Calculated electronic permittivity, effective electron mass and band gap of crystals that contain oxygen

Listed here are 9 crystals that contain oxygen with their electronic permittivity, effective electron mass and band gap. The values come from calculations with HLE16, run in VASP. The geometries used here come from an earlier relaxation with HSE06.

| crystal | structure | electronic relative permittivity | electron mass (mₑ) | band gap (eV) |
|---|---|---|---|---|
| BaCaScTaO6 | F-43m | 4.5 | 0.727 | 3.2 |
| BaCa3Sb2O | I4mm | 7.5 | 0.331 | 1.4 |
| BaPb3O4 | I4mm | 4.0 | 2.003 | 3.1 |
| Li6PIO5 | F-43m | 2.6 | 0.619 | 6.7 |
| BaSr3Sb2O | I4mm | 6.9 | 0.342 | 1.6 |
| BaSr2CaSb2O | I4mm | 7.2 | 0.365 | 1.5 |
| Zn2SiSnO6 | R3 | 3.5 | 0.341 | 3.6 |
| Ca2ScTaO6 | Fm-3m | 4.4 | 0.692 | 3.3 |
| Zn2GeSnO6 | R3 | 3.6 | 0.296 | 3.1 |

Of the crystals listed, Li6PIO5 has the largest band gap, 6.7 eV, and BaCa3Sb2O the smallest, 1.4 eV. The band gap and the electronic permittivity mostly move in opposite directions in this table. Against the trend, Ca2ScTaO6 combines a larger band gap than Zn2GeSnO6 (3.3 eV versus 3.1 eV) with a higher electronic permittivity (4.4 versus 3.6).